Table of minimum direct gap and effective electron mass for crystals that contain hafnium

For 10 crystals that contain hafnium, the minimum direct gap and effective electron mass given below were calculated with MS2 using VASP. A relaxation with r2SCAN preceded these calculations and supplied the crystal structures. The mean atomic mass is not a calculated result but follows directly from the chemical formula.

| crystal | structure | mean atomic mass (u) | minimum direct gap (eV) | electron mass (mₑ) |
|---|---|---|---|---|
| BaSrHf2O6 | P4/mmm | 67.79 | 4.18 | 0.475 |
| ZrHfO4 | P2_12_12 | 55.62 | 4.69 | 1.384 |
| ZrHfTi2O8 | Pm | 41.12 | 3.78 | 1.372 |
| ZrHf2GeO8 | C2/m | 54.07 | 2.69 | 0.625 |
| NaLaHfSnO6 | I-4 | 55.51 | 4.46 | 0.626 |
| Hf2SiGeO8 | I-4 | 48.81 | 5.05 | 1.397 |
| Y2Hf2O7 | C2/m | 58.80 | 4.76 | 0.476 |
| BaSrHf2O6 | Imm2 | 67.79 | 4.12 | 0.576 |
| LaHfNO2 | Pmma | 72.68 | 1.45 | 0.513 |
| Sr2HfPbO6 | Fm-3m | 65.69 | 2.90 | 0.315 |

Among the crystals listed, Hf2SiGeO8 has the largest effective electron mass, at 1.397 mₑ, and Sr2HfPbO6 the smallest effective electron mass, at 0.315 mₑ. As the mean atomic mass increases, the effective electron mass tends to decrease. One departure from the trend concerns LaHfNO2 and Sr2HfPbO6. The mean atomic mass is 72.68 u for LaHfNO2 and 65.69 u for Sr2HfPbO6, while the effective electron mass is 0.513 mₑ and 0.315 mₑ respectively, so the effective electron mass of LaHfNO2 is larger. ZrHfO4 is a further exception when compared with ZrHf2GeO8. Its mean atomic mass is higher, 55.62 u versus 54.07 u, but its effective electron mass is larger, 1.384 mₑ versus 0.625 mₑ.